We calculated the maximum shift of a host atom, defect formation energy and outward shift of the neighbours of 18 point defects in crystals that contain aluminium with PET-OMAD-S, using UPET. The results are collected in the table.

<table>
<tr><th>crystal</th><th>crystal structure</th><th>defect</th><th>max. shift of a host atom (Å)</th><th>defect formation energy (eV)</th><th>mean outward shift of neighbours (Å)</th></tr>
<tr><td>Al13Os4</td><td>C2/m</td><td>Al vacancy (site 4 of 7), cell of 33 atoms</td><td>0.497</td><td>0.62</td><td>-0.1</td></tr>
<tr><td>AlInBiAs</td><td>Pmm2</td><td>Bi-on-Al antisite, cell of 32 atoms</td><td>0.373</td><td>1.10</td><td>0.3</td></tr>
<tr><td>Al8C3N4</td><td>R-3m</td><td>Al-on-C antisite (6-fold site), cell of 45 atoms</td><td>0.272</td><td>5.76</td><td>0.3</td></tr>
<tr><td>Al5Ni3</td><td>C2/m</td><td>Al vacancy (next to 6 Al and 6 Ni), cell of 31 atoms</td><td>0.246</td><td>0.93</td><td>0.0</td></tr>
<tr><td>Al2Ga3P5</td><td>R3m</td><td>Ga vacancy (site 1 of 3), cell of 29 atoms</td><td>0.227</td><td>4.36</td><td>-0.2</td></tr>
<tr><td>Al3Rh</td><td>Cu3Au type</td><td>Al vacancy, cell of 31 atoms</td><td>0.151</td><td>0.52</td><td>0.0</td></tr>
<tr><td>Al4Ga2As5P</td><td>P3m1</td><td>As-on-Ga antisite (site 1 of 2), cell of 36 atoms</td><td>0.123</td><td>1.90</td><td>0.1</td></tr>
<tr><td>Al5Mo</td><td>P6_322</td><td>Al vacancy (site 3 of 3), cell of 35 atoms</td><td>0.109</td><td>1.61</td><td>0.0</td></tr>
<tr><td>Ti4Nb3Al9</td><td>P4/mmm</td><td>Ti-on-Al antisite (next to 8 Al and 4 Ti), cell of 32 atoms</td><td>0.102</td><td>-0.64</td><td>0.0</td></tr>
<tr><td>AlAg</td><td>Pm</td><td>Ag vacancy (site 4 of 4), cell of 31 atoms</td><td>0.093</td><td>0.66</td><td>-0.1</td></tr>
<tr><td>AlAs</td><td>zinc blende</td><td>As-on-Al antisite, cell of 54 atoms</td><td>0.088</td><td>2.89</td><td>0.1</td></tr>
<tr><td>TiTaAl6</td><td>Cmmm</td><td>Ti-on-Al antisite (site 3 of 3), +1.5% biaxial strain in the (001) plane, cell of 32 atoms</td><td>0.057</td><td>0.41</td><td>0.0</td></tr>
<tr><td>AlGa5Ru6</td><td>Pmmm</td><td>Ga vacancy (site 2 of 3), cell of 23 atoms</td><td>0.052</td><td>3.43</td><td>0.0</td></tr>
<tr><td>Al3Ag</td><td>P-1</td><td>Al-on-Ag antisite, cell of 32 atoms</td><td>0.045</td><td>0.26</td><td>0.0</td></tr>
<tr><td>ZnAl4Pd</td><td>R-3m</td><td>Pd-on-Zn antisite, cell of 24 atoms</td><td>0.040</td><td>-1.89</td><td>0.0</td></tr>
<tr><td>ZnAl</td><td>R-3m</td><td>Al-on-Zn antisite, cell of 50 atoms</td><td>0.036</td><td>0.00</td><td>0.0</td></tr>
<tr><td>Ti4AlCdC2</td><td>P-6m2</td><td>Cd vacancy, cell of 31 atoms</td><td>0.030</td><td>1.65</td><td>0.0</td></tr>
<tr><td>HfNbAlC</td><td>P-3m1</td><td>C vacancy (next to 6 Nb), cell of 31 atoms</td><td>0.025</td><td>2.85</td><td>0.0</td></tr>
</table>

The Al-on-C antisite in Al8C3N4 came out with the highest defect formation energy, 5.76 eV, while the Pd-on-Zn antisite in ZnAl4Pd had the lowest defect formation energy, -1.89 eV. No clear trend linked the outward shift of the neighbours to the defect formation energy in this set of crystals. Averaged over the 3 crystals that contain carbon, the defect formation energy was 3.42 eV. For the remaining crystals the mean was 1.08 eV.

Each defect was neutral, and atoms were exchanged with the pure elements in computing its energy.